## Mean nearest-neighbour distance and net spin moment per atom for films with (001) faces

Below are 10 films with (001) faces with their mean nearest-neighbour distance and net spin moment per atom. Each value was computed in GPAW at the PBEsol level.

```json
[
  {"crystal": "Fe2CoPd(001)", "crystal structure": "Cmcm", "film": "6.1 Å", "mean nearest-neighbour distance (Å)": 2.446, "net moment per atom (μB)": 2.03},
  {"crystal": "Co(001)", "crystal structure": "fcc", "film": "3.5 Å", "mean nearest-neighbour distance (Å)": 2.347, "net moment per atom (μB)": 1.78},
  {"crystal": "Cr3Se4(001)", "crystal structure": "C2/m", "film": "16.8 Å", "mean nearest-neighbour distance (Å)": 2.455, "net moment per atom (μB)": 1.37},
  {"crystal": "MnGe(001)", "crystal structure": "P2_13", "film": "4.7 Å", "mean nearest-neighbour distance (Å)": 2.383, "net moment per atom (μB)": 1.22},
  {"crystal": "Co3Cu2(001)", "crystal structure": "–", "film": "9 Å, Cu at the surface", "mean nearest-neighbour distance (Å)": 2.451, "net moment per atom (μB)": 0.96},
  {"crystal": "MnS2(001)", "crystal structure": "Fd-3m", "film": "7.0 Å", "mean nearest-neighbour distance (Å)": 2.233, "net moment per atom (μB)": 0.90},
  {"crystal": "Co3Ru2(001)", "crystal structure": "–", "film": "9 Å, Ru at the surface", "mean nearest-neighbour distance (Å)": 2.455, "net moment per atom (μB)": 0.88},
  {"crystal": "MnSi(001)", "crystal structure": "P2_13", "film": "9.0 Å", "mean nearest-neighbour distance (Å)": 2.318, "net moment per atom (μB)": 0.76},
  {"crystal": "RbFeS2(001)", "crystal structure": "C2/c", "film": "9.5 Å", "mean nearest-neighbour distance (Å)": 2.403, "net moment per atom (μB)": 0.50},
  {"crystal": "AlCo(001)", "crystal structure": "P2_13", "film": "9.1 Å", "mean nearest-neighbour distance (Å)": 2.367, "net moment per atom (μB)": 0.23}
]
```

The net spin moment per atom gives no useful guide to the mean nearest-neighbour distance for these crystals.